Computed densities of states near the Fermi level of selected crystals that contain iridium

Using RPBE in VASP, I worked out the densities of states near the Fermi level for 11 crystals that contain iridium, and these calculated values make up the table below. The geometries come from an earlier relaxation with PBEsol. The mean atomic mass is fixed by the formula, so it is not one of the calculated results.

```json
[
  {"crystal": "IrTe2", "structure": "C2/m", "mean atomic mass (u)": 149.1, "DOS within 0.2 eV of the Fermi level (states/eV per atom)": 0.195},
  {"crystal": "TaIrO4", "structure": "Cmmm", "mean atomic mass (u)": 72.9, "DOS within 0.2 eV of the Fermi level (states/eV per atom)": 0.241},
  {"crystal": "AuIrGe2", "structure": "Pmn2_1", "mean atomic mass (u)": 133.6, "DOS within 0.2 eV of the Fermi level (states/eV per atom)": 0.323},
  {"crystal": "PtIr3Ge4", "structure": "Pm", "mean atomic mass (u)": 132.8, "DOS within 0.2 eV of the Fermi level (states/eV per atom)": 0.331},
  {"crystal": "Al2CoIr", "structure": "Heusler", "mean atomic mass (u)": 76.3, "DOS within 0.2 eV of the Fermi level (states/eV per atom)": 0.395},
  {"crystal": "Sr2IrS2O2", "structure": "I4/mmm", "mean atomic mass (u)": 66.2, "DOS within 0.2 eV of the Fermi level (states/eV per atom)": 0.544},
  {"crystal": "Ti4FeCoIr2", "structure": "R-3m", "mean atomic mass (u)": 86.3, "DOS within 0.2 eV of the Fermi level (states/eV per atom)": 0.616},
  {"crystal": "LiIr", "structure": "WC type", "mean atomic mass (u)": 99.6, "DOS within 0.2 eV of the Fermi level (states/eV per atom)": 0.635},
  {"crystal": "Ti4FeCuIr2", "structure": "R-3m", "mean atomic mass (u)": 86.9, "DOS within 0.2 eV of the Fermi level (states/eV per atom)": 0.732},
  {"crystal": "IrMo", "structure": "R-3m", "mean atomic mass (u)": 144.1, "DOS within 0.2 eV of the Fermi level (states/eV per atom)": 0.796},
  {"crystal": "Pt7Ir", "structure": "Cmmm", "mean atomic mass (u)": 194.7, "DOS within 0.2 eV of the Fermi level (states/eV per atom)": 1.662}
]
```

In this table there is no clear relationship between the density of states near the Fermi level and the mean atomic mass.

This type of calculation does not establish that every crystal listed can be made. Some of them exist only on paper.